A table of minimum direct gaps for crystals of space group P4/mmm

Using LAK in VASP, we obtained the minimum direct gaps of 11 crystals of space group P4/mmm. The table shows them. We used structures relaxed with r2SCAN. The mean atomic mass is not a calculated result. It follows from the formula. These calculations do not show whether all of these crystals can be made. Some exist only on paper.

| crystal | minimum direct gap (eV) | mean atomic mass (u) |
|---|---|---|
| Sr2TiSnO6 | 3.6 | 43.78 |
| Ba2Zr3SnO9 | 3.7 | 54.07 |
| Ba3HfTi2O9 | 2.5 | 55.35 |
| Ba4SrSn5O15 | 2.7 | 58.82 |
| CaTi2PbO6 | 2.7 | 43.90 |
| Hf2SnPb3O9 | 3.2 | 82.75 |
| BaSrZr2O6 | 4.3 | 50.34 |
| La2MgTiO6 | 2.5 | 44.60 |
| NaLaZr2O6 | 4.1 | 44.03 |
| ZrTiPb2O6 | 2.2 | 64.95 |
| Ca2ZrTiO6 | 2.6 | 31.52 |

The minimum direct gap does not follow the mean atomic mass in any clear way here. Compare Sr2TiSnO6 and CaTi2PbO6. Their mean atomic masses, 43.78 u and 43.90 u, are almost equal. Their minimum direct gaps, 3.6 eV and 2.7 eV, are clearly different.